## Net spin moments per atom for a set of crystals of space group Imma

This table contains net spin moments per atom of 8 crystals of space group Imma. The values come from PBE calculations run in SIESTA. Relaxation of the structures had been done separately with PBEsol. The column for mean atomic mass is computed from the formula alone.

```
crystal  mean atomic mass (u)  net moment per atom (μB)
FeCo                    57.39                     2.195
YMnCo                   67.59                     0.874
NiPd                    82.56                     0.541
LuVO3                   54.78                     0.400
CaRuO3                  37.83                     0.365
RuPbO3                  71.25                     0.243
FeNiB2                  34.04                     0.200
FePtB2                  68.14                     0.194
```

In this table, net spin moment per atom and mean atomic mass appear unrelated. The net spin moment per atom ranges from 0.194 μB for FePtB2 to 2.195 μB for FeCo.